Electron affinity and band gap, calculated with PBEsol in VASP 6.6.1, for 11 films with (11-20) faces. Values are below.

```
crystal              crystal structure                    film  electron affinity (eV)  band gap (eV)
Zn5Cd3Hg2O10(11-20)                  –  8 Å, Hg at the surface                     5.1            1.0
ZnGeAsP(11-20)                     R3m                   7.8 Å                     4.7            0.4
Si3C(11-20)                       P3m1                   6.8 Å                     4.6            0.0
MnZnS2(11-20)                     P3m1                   7.7 Å                     4.5            0.5
AlInTeC(11-20)                     R3m                   7.1 Å                     4.2            0.4
Ge3Sn(11-20)                       R3m         8.4 Å, H-capped                     3.7            0.7
MgCd2S3(11-20)                    P3m1                   4.1 Å                     3.7            2.5
Ge(11-20)                     P6_3/mmc         6.0 Å, H-capped                     3.1            1.9
GeSiC2(11-20)                      R3m         9.5 Å, H-capped                     2.7            2.0
LiAlO2(11-20)                     R-3m                   7.0 Å                     2.4            3.3
NaTaO3(11-20)                      R3c                   5.5 Å                     1.9            3.8
```

The band gap of NaTaO3(11-20) is the largest here, 3.8 eV. That of Si3C(11-20) is the smallest, 0.0 eV. Trend: larger band gap, smaller electron affinity. It holds for most rows, not all. Zn5Cd3Hg2O10(11-20) and AlInTeC(11-20) go against this. Band gap: 1.0 eV for Zn5Cd3Hg2O10(11-20), 0.4 eV for AlInTeC(11-20). Electron affinity: 5.1 eV for Zn5Cd3Hg2O10(11-20), 4.2 eV for AlInTeC(11-20). So Zn5Cd3Hg2O10(11-20) has the larger band gap but the larger electron affinity. Of these crystals, 3 contain oxygen. Their band gaps average 2.7 eV, against 1.1 eV for the others.